### Density and lattice parameter a for a set of crystals of space group Fd-3m that contain silicon

Listed are 6 crystals of space group Fd-3m that contain silicon and their density and lattice parameter a. The calculations used MACE-MPA-0 and were carried out in MACE. No calculation lies behind the mean atomic mass. It follows directly from the formula.

```
crystal,density (g/cm³),a (Å),mean atomic mass (u)
Si3N4,3.9,7.8129,20
Si3P4,2.9,9.8879,30
FeCoSi4,4.8,10.7678,38
Mn3Ni2Si,6.9,10.6295,52
Si3As4,4.4,10.4689,55
Si3Sb4,5.1,11.4362,82
```

The lattice parameter a ranges from 7.8129 Å for Si3N4 to 11.4362 Å for Si3Sb4. As a rule here, the lattice parameter a is larger in crystals whose mean atomic mass is higher. Compare Si3As4 with FeCoSi4. With 55 u against 38 u, Si3As4 has the higher mean atomic mass. Its lattice parameter a, however, is smaller, at 10.4689 Å against 10.7678 Å.